Let's look at 12 crystals of space group P3m1 that contain oxygen. We use the unnamed code with PBE to calculate their density and volume per atom, and the table sums them up. We work out the mean atomic mass from the formula, so it isn't a result of the calculations.

| crystal | density (g/cm³) | volume per atom (Å³) | mean atomic mass (u) |
|---|---|---|---|
| MgZnO2 | 4.12 | 12.3 | 30.4 |
| Sr4AlO5 | 4.48 | 17.0 | 45.7 |
| Zn2Ga2O3 | 4.93 | 15.3 | 45.5 |
| Zn2BeO3 | 4.97 | 10.5 | 31.3 |
| LaY3O6 | 5.75 | 14.5 | 50.2 |
| Zn5O2 | 6.02 | 14.1 | 51.3 |
| Ga2SnO2 | 6.28 | 15.3 | 58.0 |
| Sn2PbO2 | 6.88 | 23.0 | 95.3 |
| Zn5BiO | 7.56 | 17.3 | 78.8 |
| ZnTl2O2 | 7.91 | 21.3 | 101.2 |
| NaTa3O3 | 11.60 | 12.6 | 87.7 |
| W2O | 14.04 | 15.1 | 127.9 |

If we compare any two crystals, the one with the higher density most often has the higher mean atomic mass as well. Zn2BeO3 breaks this: its density is 4.97 g/cm³ against 4.48 g/cm³ for Sr4AlO5, so it has the higher density, yet its mean atomic mass of 31.3 u is lower than the 45.7 u of Sr4AlO5.

Sr4AlO5 loses on density to Zn2BeO3 despite its heavier atoms, because they are spread out more (17.0 Å³ per atom against 10.5 Å³). Density is mean atomic mass divided by volume per atom, and here the volume wins. W2O has the highest density in the table, 14.04 g/cm³, and MgZnO2 has the lowest, 4.12 g/cm³.